**Longitudinal speed of sound, bulk modulus and density of crystals of three elements**

Each of the 13 crystals of three elements in the table was calculated with LDA in GPAW 26.7.0, and the table gives the resulting longitudinal speed of sound, bulk modulus and density.

```
crystal,structure,longitudinal speed of sound (km/s),bulk modulus (GPa),density (g/cm³)
Cs2TeCl6,Fm-3m,2.88,19.66,3.98
CaTlCl3,cubic perovskite,3.57,35.12,4.19
NaAuSe,P6_3/mmc,2.88,47.14,7.69
LiAlSn,half-Heusler,4.94,50.96,4.02
In4SbAs3,P-43m,3.93,55.22,5.84
SiGe2Pb,P-4m2,4.08,60.93,6.28
Cd2SeS,R3m,3.97,63.32,5.51
LiAlGe,half-Heusler,6.31,63.99,3.42
CdHg2S3,I-4m2,3.60,67.50,6.92
Be2CdS3,I-4m2,6.21,88.74,3.75
MgNiP,half-Heusler,6.40,126.41,4.57
TiAlAu,half-Heusler,5.15,140.10,8.39
TiTaGe2,Amm2,4.82,165.47,9.87
```

Cd2SeS and LiAlGe have nearly the same bulk modulus (63.32 GPa and 63.99 GPa), yet their longitudinal speeds of sound differ clearly: 3.97 km/s and 6.31 km/s. There is a general tendency for a higher bulk modulus to go with a higher longitudinal speed of sound. A departure from this pattern is seen for CdHg2S3 and LiAlSn. Their bulk moduli are 67.50 GPa and 50.96 GPa, so CdHg2S3 has the higher bulk modulus, but the longitudinal speeds of sound are 3.60 km/s and 4.94 km/s, so the longitudinal speed of sound of CdHg2S3 is lower. Among the 3 crystals that contain aluminium, the longitudinal speed of sound averages 5.47 km/s. For the remaining crystals, the average is 4.23 km/s.